Films with (010) faces that contain platinum compared by surface energy, work function and density of states near the Fermi level

This table covers 13 films with (010) faces that contain platinum. Its columns give the surface energy, work function and density of states near the Fermi level, computed with PBEsol using VASP.

| crystal | crystal structure | film | surface energy (J/m²) | work function (eV) | DOS within 0.2 eV of the Fermi level (states/eV per atom) |
|---|---|---|---|---|---|
| ZrPtSi2(010) | Pmn2_1 | 11.5 Å | 2.04 | 3.66 | 0.5 |
| ScTaPt2(010) | Amm2 | 7.3 Å | 1.95 | 4.06 | 0.7 |
| PdPtTe2(010) | P2_1/m | 8.0 Å | 0.72 | 4.64 | 0.4 |
| PtIrSi2(010) | P2_1/m | 3.6 Å | 1.66 | 4.73 | 0.5 |
| Pd5PtGe3(010) | Amm2 | 11.5 Å | 1.53 | 4.75 | 0.3 |
| NiCu2Pt(010) | Cm | 6.6 Å | 2.14 | 4.76 | 1.0 |
| CoPtSi2(010) | Pmc2_1 | 5.9 Å | 2.38 | 4.80 | 0.5 |
| NiPtRu2(010) | Cm | 4.0 Å | 2.87 | 4.82 | 1.8 |
| VPt2(010) | Immm | 7.6 Å | 3.03 | 4.86 | 1.1 |
| Al3CoNiPt(010) | Amm2 | 6.2 Å | 1.73 | 4.91 | 0.5 |
| PtRu5(010) | Pmmn | 19.3 Å | 3.33 | 5.31 | 1.1 |
| NiPtW(010) | Imm2 | 3.8 Å | 3.21 | 5.34 | 1.4 |
| PtRhO4(010) | Cmmm | 12.8 Å | 1.08 | 6.63 | 0.6 |

In the table, NiPtRu2(010) has the highest density of states near the Fermi level. That value is 1.8 states/eV per atom. At the other end sits Pd5PtGe3(010), with 0.3 states/eV per atom. Put the surface energy next to the density of states near the Fermi level. Where the surface energy is higher, the density of states near the Fermi level is mostly higher as well. Compare CoPtSi2(010) with ScTaPt2(010). The surface energy is 2.38 J/m² for CoPtSi2(010) and 1.95 J/m² for ScTaPt2(010). The density of states near the Fermi level is 0.5 states/eV per atom for CoPtSi2(010) and 0.7 states/eV per atom for ScTaPt2(010). So here the trend breaks, since the density of states near the Fermi level of CoPtSi2(010) is lower. Here is another exception. ZrPtSi2(010) has the higher surface energy, 2.04 J/m² against 1.08 J/m² for PtRhO4(010). Still, its density of states near the Fermi level is lower: 0.5 states/eV per atom against 0.6 states/eV per atom. 4 of the crystals contain nickel. Their average density of states near the Fermi level comes to 1.2 states/eV per atom. The other crystals average 0.6 states/eV per atom.